Arsenic vacancies compared by maximum shift of a host atom and outward shift of the neighbours

For 10 arsenic vacancies, the maximum shift of a host atom and outward shift of the neighbours below were computed with r2SCAN using the unnamed code.

| crystal | crystal structure | defect | max. shift of a host atom (Å) | mean outward shift of neighbours (Å) |
|---|---|---|---|---|
| Al4In3As7 | R3m | As vacancy (site 5 of 7), cell of 41 atoms | 0.44 | −0.3 |
| Ga2AsN | Cm | As vacancy (site 1 of 4), cell of 31 atoms | 0.49 | −0.3 |
| In2CdSiAs4 | I-42m | As vacancy, cell of 31 atoms | 0.76 | −0.3 |
| Al5As2P3 | I-4m2 | As vacancy, cell of 49 atoms | 0.38 | −0.3 |
| In2AsP | R3m | As vacancy (site 2 of 2), cell of 31 atoms | 0.52 | −0.2 |
| In5As4N | R3m | As vacancy (site 3 of 4), cell of 29 atoms | 0.40 | −0.2 |
| AlGa7As8 | Pm | As vacancy (site 5 of 6), cell of 31 atoms | 0.71 | −0.2 |
| Al2Ga4As5N | Pm | As vacancy (site 2 of 5), cell of 23 atoms | 0.54 | −0.2 |
| Ga2In3As5 | R3m | As vacancy (site 4 of 5), cell of 39 atoms | 0.77 | −0.1 |
| AlAs | NiAs type | As vacancy, cell of 71 atoms | 0.24 | 0.2 |

At the extremes of maximum shift of a host atom stand the As vacancy in Ga2In3As5 with 0.77 Å and the As vacancy in AlAs with 0.24 Å. In this table, maximum shift of a host atom and outward shift of the neighbours show no clear relation. The 4 crystals that contain gallium average 0.63 Å in maximum shift of a host atom, the others 0.46 Å.